**The elastic constant C44 and estimated Vickers hardness of crystals that contain indium**

Calculations with PET-OMat-S in UPET provided the elastic constant C44 and estimated Vickers hardness of 15 crystals that contain indium, which are listed in the table below. Whether each of these crystals can actually be made is not established by such calculations. Some are known only on paper.

| crystal | C44 (GPa) | estimated Vickers hardness (GPa) |
|---|---|---|
| AlGaInN3 (P6_3mc) | 73.8 | 13.0 |
| Ga2InN3 (P3m1) | 72.1 | 12.6 |
| AlGaIn3N5 (R3m) | 55.3 | 10.1 |
| InBSbP (R3m) | 34.1 | 6.3 |
| AlInAs2 (P3m1) | 26.5 | 4.6 |
| In5As2P3 (R3m) | 25.4 | 4.4 |
| GaIn2As2P (P3m1) | 26.4 | 4.3 |
| Ga4In2Sb3As3 (P3m1) | 23.0 | 4.0 |
| GaIn6SbAs6 (R3m) | 22.7 | 3.9 |
| GaIn2SbAs2 (I-4m2) | 30.6 | 3.5 |
| Ga3InSb4 (P3m1) | 20.0 | 3.5 |
| Al2InSb3 (P3m1) | 20.7 | 3.4 |
| AlIn3Sb3As (R3m) | 25.1 | 3.3 |
| AlGa2In3Sb6 (P31m) | 18.1 | 3.2 |
| Ga3In4Sb7 (R3m) | 17.6 | 3.0 |

The table shows a tendency for the estimated Vickers hardness to be higher in crystals whose elastic constant C44 is higher. GaIn2SbAs2 and In5As2P3 run against this tendency. GaIn2SbAs2 has the higher elastic constant C44 of the two (30.6 GPa and 25.4 GPa), while its estimated Vickers hardness is lower (3.5 GPa and 4.4 GPa). The highest elastic constant C44 in the table belongs to AlGaInN3 (73.8 GPa), the lowest to Ga3In4Sb7 (17.6 GPa).